# Crystals that contain nitrogen: elastic constant C33, bulk modulus and elastic constant C13

For 6 crystals that contain nitrogen, the table gives the elastic constant C33, bulk modulus and elastic constant C13. These are calculated values, obtained with PET-OMat-S in UPET 0.3.1.

```
crystal            C33 (GPa)  bulk modulus (GPa)  C13 (GPa)
VN (WC type)           884.0                 348      147.8
AlMo2N3 (R32)          547.0                 297      245.5
Ta3V3N4 (P4mm)         477.9                 292      173.9
GeSn5N8 (R-3m)         366.1                 161       61.9
YInN2 (P4/mmm)         264.7                 148       90.4
Al2Ga2SbN3 (P3m1)      173.6                  98       29.4
```

The order by bulk modulus matches the order by elastic constant C33 exactly, crystal for crystal.